This table holds calculated band gap and formation energy for 20 crystals of space group I4/mmm that contain fluorine. I ran the calculations in GPAW 26.7.0 at the PBEsol level.

| crystal | band gap (eV) | formation energy (eV/atom) |
|---|---|---|
| K2MgCl2F2 | 5.040 | −2.4550 |
| Rb3YF6 | 5.104 | −3.2276 |
| CuF | 0.000 | −0.7733 |
| K2MnF4 | 1.941 | −2.5454 |
| Cd3Br4F2 | 1.736 | −1.2375 |
| K2PdF4 | 0.000 | −2.0600 |
| K2PtF4 | 0.000 | −1.8884 |
| K2CuF4 | 0.000 | −2.2540 |
| K2PbF4 | 3.275 | −2.4601 |
| K2CdCl2F2 | 3.461 | −1.9984 |
| SrCa2F6 | 6.967 | −3.9262 |
| LuYCl2F4 | 5.561 | −3.4607 |
| K2SnF4 | 2.153 | −2.4489 |
| Rb3FeF6 | 0.947 | −2.4940 |
| K2AgF4 | 0.000 | −2.0587 |
| Cs2AuF4 | 0.000 | −1.9197 |
| Cs2SiCl2F4 | 5.406 | −2.6622 |
| K2HgCl2F2 | 1.833 | −1.7615 |
| Rb3CoF6 | 0.000 | −2.3249 |
| Rb3MnF6 | 1.027 | −2.6069 |

Crystals with a higher formation energy mostly have a smaller band gap. One deviation concerns K2CdCl2F2 and Rb3FeF6: with −1.9984 eV/atom against −2.4940 eV/atom, K2CdCl2F2 has the higher formation energy, yet its band gap, 3.461 eV, is larger than the 0.947 eV of Rb3FeF6. The band gap of K2MgCl2F2 is 5.040 eV and that of K2SnF4 is 2.153 eV, although the formation energy of the two hardly differs (−2.4550 eV/atom and −2.4489 eV/atom). I expect the band gaps from PBEsol to be smaller than measured ones, as is usual for this method. Whether all of these crystals can actually be made is not settled by calculations like these, and some exist only on paper.